## The lattice parameter c and mean nearest-neighbour distance of crystals of the NiAs type

We look at 7 crystals of the NiAs type in this table. The columns hold the lattice parameter c and mean nearest-neighbour distance. Every value was calculated with GPAW 26.7.0 using LDA.

| crystal | c (Å) | mean nearest-neighbour distance (Å) |
|---|---|---|
| LiB | 3.0878 | 1.97 |
| RhB | 4.0600 | 2.11 |
| VS | 6.0168 | 2.34 |
| MoAs | 6.6554 | 2.52 |
| ZnSe | 5.9946 | 2.61 |
| GaSe | 6.6126 | 2.71 |
| TiSb | 6.1666 | 2.74 |

A rough rule holds in this set. A larger mean nearest-neighbour distance tends to come with a larger lattice parameter c. Treat it as a tendency only. Here is a case that breaks the rule. TiSb has a mean nearest-neighbour distance of 2.74 Å, MoAs one of 2.52 Å. So the mean nearest-neighbour distance is larger for TiSb. Its lattice parameter c is 6.1666 Å, though, and that is smaller than 6.6554 Å for MoAs. Start with the extremes. TiSb has the largest mean nearest-neighbour distance in the table, at 2.74 Å. LiB has the smallest, at 1.97 Å.